Calculated surface energy and mean nearest-neighbour distance of films with (110) faces

The table below gives surface energy and mean nearest-neighbour distance for 13 films with (110) faces. All values were obtained from PET-OMAD-S calculations carried out in UPET.

| crystal | crystal structure | film | surface energy (J/m²) | mean nearest-neighbour distance (Å) |
|---|---|---|---|---|
| SiO2(110) | I-42d | 10.7 Å | 2.00 | 1.597 |
| TiSiGe(110) | Fdd2 | 10.6 Å | 1.76 | 2.548 |
| MoGe2(110) | I4/mmm | 4.7 Å | 1.64 | 2.582 |
| YPtSb(110) | half-Heusler | 11.5 Å | 1.28 | 2.745 |
| BSb(110) | zinc blende | 5.5 Å | 1.27 | 2.217 |
| YSc4N5(110) | I4/mmm | 4.6 Å | 1.18 | 2.133 |
| MgAu(110) | CsCl type | 11.5 Å | 0.88 | 2.788 |
| LiCdAg2(110) | Heusler | 4.6 Å | 0.81 | 2.787 |
| In4Cu(110) | Ccce | 8.2 Å | 0.62 | 2.614 |
| LiMg2Ga(110) | Heusler | 4.6 Å | 0.61 | 2.834 |
| Sn(110) | I4_1/amd | 10.5 Å | 0.61 | 2.981 |
| InAs(110) | zinc blende | 10.7 Å | 0.52 | 2.623 |
| RbBr(110) | CsCl type | 8.6 Å | 0.16 | 3.491 |

- In general, the surface energy is lower where the mean nearest-neighbour distance is larger, with some exceptions.
- An example that departs from the trend is MoGe2(110). Its mean nearest-neighbour distance of 2.582 Å lies above the 2.133 Å of YSc4N5(110), yet its surface energy is higher: 1.64 J/m² against 1.18 J/m².
- A further exception is found for MgAu(110) and InAs(110): MgAu(110) has the larger mean nearest-neighbour distance (2.788 Å against 2.623 Å), yet its surface energy of 0.88 J/m² is higher than the value of 0.52 J/m² for InAs(110).
- Of all entries, RbBr(110) shows the largest mean nearest-neighbour distance and SiO2(110) the smallest, at 3.491 Å and 1.597 Å respectively.